The 10 point defects in crystals that contain tellurium in the table come with their maximum shift of a host atom and outward shift of the neighbours. These are PBEsol results from VASP 6.6.1.

```
crystal      crystal structure                                             defect  max. shift of a host atom (Å)  mean outward shift of neighbours (Å)
TaReTe2S2                 Imm2                 S-on-Re antisite, cell of 24 atoms                          0.287                                  -0.1
GaInTe2                   R-3m                       In vacancy, cell of 27 atoms                          0.211                                  -0.1
Pt4TeSe4S3                P3m1         Se vacancy (site 1 of 2), cell of 35 atoms                          0.076                                   0.0
Cd2Pb3Te2S3                 Cm  Pb-on-Te antisite (site 1 of 2), cell of 30 atoms                          0.310                                   0.0
PdTe2                     Pa-3                       Te vacancy, cell of 23 atoms                          0.221                                   0.0
HgCdTe2                   P3m1                Hg-on-Cd antisite, cell of 36 atoms                          0.010                                   0.0
TeSO6                      R-3                        S vacancy, cell of 31 atoms                          0.134                                   0.0
Sn2PbTe2Se                P3m1                       Pb vacancy, cell of 23 atoms                          0.219                                   0.1
Pb6Te2Se3S                  Pm  Se-on-Pb antisite (site 2 of 6), cell of 24 atoms                          0.316                                   0.1
Zn2TeSe                    R3m                Te-on-Se antisite, cell of 28 atoms                          0.149                                   0.1
```

The Se-on-Pb antisite in Pb6Te2Se3S has the largest maximum shift of a host atom here (0.316 Å). The Hg-on-Cd antisite in HgCdTe2 has the smallest (0.010 Å). Sorting by outward shift of the neighbours does not bring any clear order into the maximum shift of a host atom. Averaged over the 3 crystals that contain lead, the maximum shift of a host atom is 0.282 Å. For the rest it is 0.155 Å.